The table below lists the Poisson's ratio, density, Young's modulus and bulk modulus of 15 crystals that contain magnesium, as calculated with HSE06 in VASP 6.6.1. These calculations leave open whether all of the crystals can actually be made, and some of them have so far existed only on paper.

| crystal | structure | Poisson's ratio | density (g/cm³) | Young's modulus (GPa) | bulk modulus (GPa) |
|---|---|---|---|---|---|
| MgAl2O4 | spinel | 0.276 | 3.58 | 273.38 | 203.53 |
| Mg2Al3GaO8 | R-3m | 0.282 | 4.02 | 260.96 | 199.28 |
| Mg2AlGa3O8 | R-3m | 0.295 | 4.83 | 235.27 | 191.26 |
| MgZnO2 | P3m1 | 0.338 | 4.24 | 132.18 | 135.66 |
| MgZnS2 | P3m1 | 0.333 | 3.00 | 68.35 | 68.10 |
| MgSiAs2 | I-42d | 0.290 | 3.60 | 84.07 | 66.79 |
| Mg2SiPbP4 | I-4 | 0.295 | 3.62 | 82.29 | 66.78 |
| MgGeAsP | I2_12_12_1 | 0.289 | 3.63 | 84.30 | 66.70 |
| MgSnAs2 | I-42d | 0.295 | 4.41 | 66.46 | 53.99 |
| Mg4TeS3 | Cm | 0.343 | 2.66 | 48.57 | 51.70 |
| LiMgAs | half-Heusler | 0.189 | 3.02 | 94.92 | 50.78 |
| MgCdSe2 | P-4m2 | 0.347 | 4.43 | 45.67 | 49.82 |
| Mg2TeS | Cm | 0.343 | 3.13 | 42.64 | 45.31 |
| CaMgInAgSe4 | I-4 | 0.383 | 4.25 | 29.76 | 42.40 |
| MgCdTe2 | P-4m2 | 0.337 | 4.72 | 37.66 | 38.51 |

Within this set of crystals, the density gives no reliable indication of the Poisson's ratio. The values of density are bounded by those of Mg2AlGa3O8 and Mg4TeS3, at 4.83 g/cm³ and 2.66 g/cm³ respectively.